Overview of formation energy and mean nearest-neighbour distance for crystals of four elements

Below are 16 crystals of four elements with their formation energy and mean nearest-neighbour distance, as calculated in VASP with PBE.

| crystal | formation energy (eV/atom) | mean nearest-neighbour distance (Å) |
|---|---|---|
| Sc2Al3InN6 (Amm2) | -1.0282 | 2.059 |
| Ca3VBiO7 (I4mm) | -2.1972 | 2.079 |
| TiSnPb2O6 (I4/m) | -1.8711 | 2.125 |
| Zr2HfTiN4 (P-6m2) | -1.6603 | 2.239 |
| Sc2GaIn2N5 (R3m) | -0.5944 | 2.255 |
| Zr3Hf3CN5 (Cm) | -1.5732 | 2.276 |
| Co2Ni2Si3Ge (P1) | -0.4621 | 2.292 |
| CoNiW2Si8 (P2/m) | -0.1173 | 2.335 |
| Nb5MoAs3C3 (P3m1) | -0.4136 | 2.339 |
| YCd4AsO4 (P4/mmm) | -1.2491 | 2.347 |
| Ti3Ni3Si2Ge (P-6) | -0.7571 | 2.436 |
| Hf4Mo2BN (P-3m1) | -0.3489 | 2.460 |
| Al4CoAgRu2 (R-3m) | -0.4808 | 2.511 |
| ZrHf3Ni7Ge6 (R-3m) | -0.5935 | 2.541 |
| TiTa2Co8Ir (Cm) | -0.2875 | 2.545 |
| Mg3Pt3SnSb (Pmm2) | -0.4262 | 2.749 |

On the whole, the formation energy and the mean nearest-neighbour distance go up together: a higher formation energy tends to come with a larger mean nearest-neighbour distance. The trend breaks for CoNiW2Si8 and ZrHf3Ni7Ge6. CoNiW2Si8 has a formation energy of -0.1173 eV/atom and ZrHf3Ni7Ge6 one of -0.5935 eV/atom, yet the mean nearest-neighbour distance is 2.335 Å for CoNiW2Si8 and 2.541 Å for ZrHf3Ni7Ge6, so smaller for CoNiW2Si8. CoNiW2Si8 comes out with the highest formation energy, at -0.1173 eV/atom, while Ca3VBiO7 has the lowest formation energy, at -2.1972 eV/atom.

A word of caution: some of these crystals exist only on paper, and calculations of this kind can't tell us which ones can be made.